Crystals of space group I-42m: computed longitudinal speed of sound and elastic constant C11

The table below lists longitudinal speed of sound and elastic constant C11 for 14 crystals of space group I-42m, all calculated with PET-OMAD-S in UPET 0.3.1.

```
crystal     longitudinal speed of sound (km/s)  C11 (GPa)
Ag2HgSiTe4                                 3.1      57.16
Mg2AlAuTe4                                 3.4      54.74
AlAgHg2Se4                                 3.4      68.10
Cu2HgBr4                                   2.1      23.68
Ga2HgTe4                                   2.8      51.66
Cs3TaO8                                    2.9      64.57
Ga3InP4                                    5.4     108.63
Mg2AlAgTe4                                 3.6      52.94
Mg2AlAgSe4                                 4.2      66.35
GaAl3As4                                   5.3      98.81
SrLi2GeS4                                  4.8      84.23
Ga4Bi2SbP                                  3.6      71.78
Ga4AsP3                                    5.4     112.02
Ge4SnPb3                                   3.0      55.90
```

In most cases a higher elastic constant C11 goes along with a higher longitudinal speed of sound. Cs3TaO8 goes against this: its elastic constant C11 is higher than that of Mg2AlAgTe4 (64.57 GPa against 52.94 GPa), yet its longitudinal speed of sound is lower (2.9 km/s against 3.6 km/s). The 3 crystals that contain phosphorus have a mean elastic constant C11 of 97.48 GPa, against 61.65 GPa for the rest. Of all the crystals listed, Ga4AsP3 has the highest elastic constant C11 (112.02 GPa) and Cu2HgBr4 the lowest (23.68 GPa). As usual with this kind of calculation, it is not clear that every crystal here can be made. Some exist only on paper.